Crystals that contain titanium, with Fermi velocity, density of states near the Fermi level and maximum atomic spin moment

We calculated the Fermi velocity, density of states near the Fermi level and maximum atomic spin moment of 9 crystals that contain titanium with r2SCAN, using the unnamed code. The table collects the results.

| crystal | structure | mean Fermi velocity (×10⁵ m/s) | DOS within 0.2 eV of the Fermi level (states/eV per atom) | max. spin moment of an atom (μB) |
|---|---|---|---|---|
| TiAl | WC type | 3.143 | 1.2 | 0.47 |
| Ti2TaW | F-43m | 4.435 | 1.0 | 0.97 |
| LaTiPt2 | Heusler | 3.557 | 1.0 | 1.38 |
| TiAl2Co | Heusler | 2.673 | 0.8 | 0.83 |
| TiGa2 | P6/mmm | 3.104 | 0.7 | 0.49 |
| TiAl2Ni | I4/mmm | 3.190 | 0.6 | 1.18 |
| TiAl2Ni | Heusler | 3.202 | 0.6 | 1.19 |
| TiCo2Bi | Heusler | 3.343 | 0.4 | 1.41 |
| TiCrCN | R3m | 3.718 | 0.4 | 2.21 |

The maximum atomic spin moment ranges from 0.47 μB for TiAl up to 2.21 μB for TiCrCN. Crystals with a larger maximum atomic spin moment mostly have a lower density of states near the Fermi level. TiGa2 and LaTiPt2 are one counterexample. The maximum atomic spin moment of LaTiPt2 (1.38 μB) is larger than that of TiGa2 (0.49 μB), but the density of states near the Fermi level of LaTiPt2 (1.0 states/eV per atom) is higher than that of TiGa2 (0.7 states/eV per atom).